The table below lists the elastic constant C33, elastic constant C12 and maximum zone-centre phonon frequency without LO shift of 7 crystals that contain sodium, all calculated with PET-MAD-S 1.6+D3(BJ) in UPET.

```
crystal,structure,C33 (GPa),C12 (GPa),"max. phonon at Γ, no LO shift (cm⁻¹)"
Na4SrTe2F2,P4/mmm,9,20.49,246.0
NaLiSe,P4/nmm,59,19.64,376.8
NaLiZrMoO6,R3,180,54.34,884.5
NaYF4,R-3m,76,47.30,461.9
NaBiF4,R-3m,46,51.47,434.7
Na4SrSe2F2,P4/mmm,12,19.59,287.8
KNaSe,P4/nmm,41,14.63,203.5
```

- Reading down the maximum zone-centre phonon frequency without LO shift column, NaLiZrMoO6 has the highest value at 884.5 cm⁻¹, and KNaSe has the lowest at 203.5 cm⁻¹.
- There is a clear tendency here: where the elastic constant C33 is higher, the maximum zone-centre phonon frequency without LO shift is usually higher too.
- An exception appears with NaLiSe and NaBiF4. Although NaLiSe has the higher elastic constant C33 (59 GPa against 46 GPa), its maximum zone-centre phonon frequency without LO shift of 376.8 cm⁻¹ is lower than the 434.7 cm⁻¹ of NaBiF4.
- Among the crystals, 3 contain selenium. Their maximum zone-centre phonon frequency without LO shift averages 289.4 cm⁻¹, and that of the other crystals averages 506.8 cm⁻¹.